## Computed values of layer spacing and effective electron mass in sheets that contain hydrogen

Below are layer spacing and effective electron mass for 7 sheets that contain hydrogen. Every value is a calculated result. The calculations used rev-vdW-DF2 and were run in VASP 6.6.1.

```
crystal	form	layer spacing (Å)	electron mass (mₑ)
ScHO2	2 layers	6.52	0.921
As3H5O10	2 layers	5.45	0.617
MgH2O2	3 layers	4.67	0.844
Si3H	2 layers	11.39	0.220
NiH2O2	2 layers	4.49	0.758
GeH	3 layers	5.01	0.041
CdH2O2	3 layers	4.63	0.311
```

Of all crystals in the table, Si3H has the largest layer spacing, with 11.39 Å. NiH2O2 has the smallest, with 4.49 Å. No clear tendency links the layer spacing to the effective electron mass in these data. Compare MgH2O2 with CdH2O2. Their layer spacing values, 4.67 Å and 4.63 Å, are nearly the same. Their effective electron mass values, 0.844 mₑ and 0.311 mₑ, are clearly different.